This table holds 13 films with (110) faces. For each one it gives the work function and density of states near the Fermi level, as calculated with revPBE in GPAW 26.7.0. We did not relax the structures again. They had been relaxed with PBE before.

| crystal | crystal structure | film | work function (eV) | DOS within 0.2 eV of the Fermi level (states/eV per atom) |
|---|---|---|---|---|
| ZnPt(110) | P4/mmm | 14.2 Å | 4.53 | 0.3 |
| SrMg(110) | CsCl type | 17.8 Å | 2.74 | 1.0 |
| WMo6(110) | C2/m | 8.7 Å | 4.17 | 1.0 |
| TiCo(110) | – | 8 Å, Ti at the surface | 3.98 | 0.8 |
| Co2NiIr(110) | Pmmm | 4.2 Å | 4.95 | 1.4 |
| TiRu(110) | CsCl type | 6.5 Å | 4.43 | 0.7 |
| LiGaCuPTe(110) | – | 10 Å, Cu at the surface | 4.85 | 0.3 |
| WSiGe(110) | I4mm | 11.6 Å | 4.24 | 0.6 |
| TiCo2Pt(110) | – | 8 Å, Pt at the surface | 4.74 | 1.1 |
| YAu(110) | CsCl type | 10.2 Å | 3.19 | 0.8 |
| Nb(110) | bcc | 4.7 Å | 4.29 | 1.4 |
| TiVSi4(110) | F222 | 6.1 Å | 4.08 | 0.9 |
| NbC(110) | zinc blende | 10.3 Å | 3.73 | 0.5 |

No clear pattern connects the work function with the density of states near the Fermi level in this table.